For 18 crystals that contain nickel, the densities of states near the Fermi level were calculated with rSCAN, using VASP, and are given below. Structural relaxation had been done beforehand with PBEsol. The column of mean atomic mass was derived from the formulas alone.

| crystal | structure | DOS within 0.2 eV of the Fermi level (states/eV per atom) | mean atomic mass (u) |
|---|---|---|---|
| CoNi2Si6 | Immm | 0.13 | 38 |
| TiAl4CoNi2 | Pm | 0.52 | 42 |
| NiPdSi2 | P2_1/m | 0.29 | 55 |
| Mn3Ni5 | Im-3m | 0.73 | 57 |
| Fe3Co4Ni | Amm2 | 0.81 | 58 |
| NiCu3 | Pmm2 | 0.51 | 62 |
| SrNi2Ge2 | I4/mmm | 0.59 | 70 |
| Ni2ReSi | Heusler | 0.74 | 83 |
| MnNiRhSn | F-43m | 0.70 | 84 |
| Zr6ZnNi | Pm-3 | 1.20 | 84 |
| BaNiPdAs2 | I-4m2 | 0.65 | 90 |
| Fe3Ni3Pt2 | P4mm | 0.65 | 92 |
| Ni3Sn4 | C2/m | 0.37 | 93 |
| NiPdIr2Ge4 | Pm | 0.21 | 105 |
| NiPdPt2Ge4 | Pm | 0.29 | 106 |
| In2NiAg2Au | P3m1 | 0.28 | 117 |
| Hf2MnNi | P4/mmm | 0.59 | 118 |
| Hf6NiSb2 | P-62m | 0.52 | 153 |

- The density of states near the Fermi level ranged from 0.13 states/eV per atom for CoNi2Si6 to 1.20 states/eV per atom for Zr6ZnNi.
- Within this table, no clear connection was found between the mean atomic mass of a crystal and its density of states near the Fermi level.
- Similar mean atomic masses did not mean similar densities of states near the Fermi level. Ni2ReSi and Zr6ZnNi had mean atomic masses of 83 u and 84 u but densities of states near the Fermi level of 0.74 states/eV per atom and 1.20 states/eV per atom.